The table below lists the Fermi velocity and lattice parameter a of 11 crystals with the Heusler structure that contain nickel, calculated with PBEsol in GPAW.

```
crystal  mean Fermi velocity (×10⁵ m/s)  a (Å)
CoNi2Rh                           1.803   5.70
Ni2OsSi                           2.072   5.72
TaGaNi2                           3.685   5.92
MnNi2Ge                           3.980   5.72
MgZnNi2                           4.528   5.82
Be2CoNi                           4.919   5.16
Ni2AuBi                           5.291   6.28
Ni2CuSn                           6.303   5.90
Ni2AgSn                           6.386   6.09
NiCu2Pb                           6.659   6.11
Ni2AuSn                           6.724   6.11
```

Ni2AuBi has the largest lattice parameter a in the table, at 6.28 Å, and Be2CoNi the smallest, at 5.16 Å. A larger lattice parameter a tends to come with a higher Fermi velocity in this table.

It does not hold for TaGaNi2 and Be2CoNi. Here the crystal with the larger lattice parameter a, TaGaNi2 (5.92 Å against 5.16 Å), is also the one whose Fermi velocity is lower (3.685 ×10⁵ m/s against 4.919 ×10⁵ m/s). The same break in the trend shows up for Ni2AuBi and Ni2AgSn. Although Ni2AuBi has the larger lattice parameter a of the two (6.28 Å versus 6.09 Å), its Fermi velocity (5.291 ×10⁵ m/s) is lower than that of Ni2AgSn (6.386 ×10⁵ m/s). With a lattice parameter a of 5.70 Å, CoNi2Rh is very close to MnNi2Ge at 5.72 Å. In Fermi velocity, however, the two are well apart, at 1.803 ×10⁵ m/s and 3.980 ×10⁵ m/s.